Crystals that contain indium: effective electron masses

I calculated the effective electron masses of 9 crystals that contain indium with PBEsol. The program used was GPAW. The results are collected in the table. The mean atomic mass depends only on the chemical formula. It is therefore not a calculated property.

```
crystal     structure  electron mass (mₑ)  mean atomic mass (u)
In3BiO6            R3               0.775                  64.9
ScInSi2O7          C2               0.516                  29.8
Sc2AlInO6          R3               0.463                  32.8
Ga3InS4            Pm               0.337                  56.5
NaLiIn2Se4        I-4               0.208                  71.9
Al2In2SeS5         C2               0.115                  52.3
In2S3            R-3c               0.076                  65.2
In8AsP7          Fmm2               0.035                  75.6
AlGaInAs3          Pc               0.034                  72.7
```

The largest effective electron mass in the table belongs to In3BiO6 (0.775 mₑ). The smallest effective electron mass belongs to AlGaInAs3 (0.034 mₑ). In most cases, a higher mean atomic mass goes with a smaller effective electron mass. The trend does not hold for In3BiO6 and Sc2AlInO6. In3BiO6 has a mean atomic mass of 64.9 u, while Sc2AlInO6 has 32.8 u. However, In3BiO6 has an effective electron mass of 0.775 mₑ, which is larger than the 0.463 mₑ of Sc2AlInO6. The mean effective electron mass differs between two groups. It is 0.585 mₑ for the 3 crystals that contain oxygen. It is 0.134 mₑ for the others.